# Point defects in crystals that contain cobalt and their calculated maximum shift of a host atom, density of states near the Fermi level and defect formation energy

For 15 point defects in crystals that contain cobalt, I calculated the maximum shift of a host atom, density of states near the Fermi level and defect formation energy with PBEsol, using the unnamed plane-wave code. The values are collected below.

| crystal | crystal structure | defect | max. shift of a host atom (Å) | DOS within 0.4 eV of the Fermi level (states/eV per atom) | defect formation energy (eV) |
|---|---|---|---|---|---|
| CoPdO2 | R-3m | C interstitial, cell of 29 atoms | 0.19 | 0.3 | 3.7 |
| Al4CoCu2Ir | Cmm2 | Al vacancy (site 3 of 3), cell of 31 atoms | 0.10 | 0.3 | 2.9 |
| Al6Co3NiRu2 | Pmmm | C interstitial, cell of 25 atoms | 0.38 | 0.5 | 2.8 |
| CoNiSi2 | Pmn2_1 | Ni-on-Si antisite (site 1 of 2), −1.5% biaxial strain in the (100) plane, cell of 32 atoms | 0.14 | 0.5 | 2.8 |
| Ti2Al3Co | Pmm2 | Al vacancy (site 5 of 6), cell of 47 atoms | 0.46 | 0.8 | 2.4 |
| CoNi3Si8 | Cmmm | N interstitial, cell of 25 atoms | 0.32 | 0.2 | 1.8 |
| La2CoCuO6 | R-3 | O interstitial, cell of 41 atoms | 0.63 | 0.5 | 1.7 |
| AlCoNiCu | I-4m2 | Ni vacancy, cell of 31 atoms | 0.04 | 1.1 | 1.4 |
| LaTbCo4 | F-43m | La-on-Tb antisite, cell of 24 atoms | 0.06 | 2.0 | 0.5 |
| Ta4Co3 | P6/mmm | B interstitial, cell of 29 atoms | 0.55 | 0.9 | 0.3 |
| CoSi2 | fluorite | Co-on-Si antisite, cell of 24 atoms | 0.01 | 0.4 | 0.3 |
| CoCu2Ag | Pmm2 | Co-on-Cu antisite (site 1 of 2), cell of 32 atoms | 0.08 | 0.9 | 0.3 |
| HfCo2 | cubic Laves | H interstitial, cell of 25 atoms | 0.09 | 1.2 | 0.1 |
| CoNi4Si10 | Immm | Co-on-Ni antisite (site 2 of 2), cell of 30 atoms | 0.03 | 0.2 | -0.7 |
| CoNi3MoSi7 | R3m | Co interstitial, cell of 37 atoms | 2.40 | 0.4 | -0.8 |

I see no clear relation between the defect formation energy and the maximum shift of a host atom in this table. At the upper end of the maximum shift of a host atom values is the Co interstitial in CoNi3MoSi7 with 2.40 Å. At the lower end is the Co-on-Si antisite in CoSi2 with 0.01 Å. For the defects, which are neutral, the energies are referenced to the pure elements as the source and sink of atoms.